# Crystals that contain hafnium: mean nearest-neighbour distance, density and density of states near the Fermi level

For 12 crystals that contain hafnium we calculated the mean nearest-neighbour distance, density and density of states near the Fermi level with PBE, using CP2K 2026.2, and collected the results in the table below. Keep in mind that the mean atomic mass is fixed by the formula alone and is not a calculated result.

```
crystal     structure  mean nearest-neighbour distance (Å)  density (g/cm³)  mean atomic mass (u)  DOS within 0.2 eV of the Fermi level (states/eV per atom)
Li2HfMoO4       P-6m2                                 2.12            7.310                 44.04                                                      0.679
HfAlC2         P4/mmm                                 2.22            8.394                 57.37                                                      0.587
HfTiNb2C4        C2/m                                 2.22            8.410                 57.53                                                      0.329
HfTiC2         P4/mmm                                 2.24            9.169                 62.59                                                      0.143
HfTiN2           C2/m                                 2.16            9.849                 63.59                                                      0.407
HfTaSi4          Amm2                                 2.55            8.312                 78.63                                                      0.449
Hf4NbN5        I4/mmm                                 2.23           12.702                 87.69                                                      0.294
Hf2TaNbSi4       Pmmm                                 2.65            9.256                 92.90                                                      0.507
Hf4C3N           R-3m                                 2.27           13.034                 95.50                                                      0.136
HfSnSe4        P4/mmm                                 2.85            6.676                102.18                                                      0.579
ScHf             Cmmm                                 3.12            7.950                111.72                                                      2.011
Hf2NiRu       Heusler                                 2.79           12.893                129.19                                                      0.770
```

Of the crystals listed, ScHf has the largest mean nearest-neighbour distance (3.12 Å) and Li2HfMoO4 the smallest (2.12 Å). As a rule, the mean atomic mass is higher where the mean nearest-neighbour distance is larger. This is a tendency, not a strict law. Compare HfAlC2 with HfTiN2. Although HfAlC2 has the larger mean nearest-neighbour distance (2.22 Å, against 2.16 Å), its mean atomic mass of 57.37 u is lower than the 63.59 u of HfTiN2.